This table covers 9 films with (10-10) faces. For each it gives electron affinity, band gap and ionisation energy, as calculated with PBE0@PBE using GPAW. Before these calculations, all crystal structures had been relaxed with PBE.

| crystal | crystal structure | film | electron affinity (eV) | band gap (eV) | ionisation energy (eV) |
|---|---|---|---|---|---|
| C(10-10) | P6_3/mmc | 13.1 Å, H-capped | 0.49 | 3.33 | 3.818 |
| SiGe(10-10) | wurtzite | 3.4 Å, H-capped | 2.68 | 2.97 | 5.650 |
| Al2GaB3P3N3(10-10) | P31m | 9.6 Å | 2.86 | 3.05 | 5.905 |
| SiC(10-10) | P6_3mc | 5.4 Å, H-capped | 1.21 | 4.88 | 6.094 |
| ZnTe(10-10) | wurtzite | 7.5 Å | 2.92 | 3.26 | 6.175 |
| ZnS(10-10) | P6_3mc | 7.8 Å | 3.52 | 2.75 | 6.268 |
| BN(10-10) | wurtzite | 6.6 Å | 0.73 | 6.19 | 6.918 |
| GaN(10-10) | wurtzite | 5.6 Å | 3.33 | 3.62 | 6.948 |
| ZnO(10-10) | wurtzite | 5.7 Å | 4.11 | 3.70 | 7.806 |

ZnO(10-10) has the largest electron affinity in the table, 4.11 eV. C(10-10) has the smallest electron affinity, 0.49 eV. Where the ionisation energy is higher, the electron affinity is mostly larger as well. An exception is BN(10-10). It has a higher ionisation energy than Al2GaB3P3N3(10-10) (6.918 eV and 5.905 eV), yet a smaller electron affinity (0.73 eV and 2.86 eV).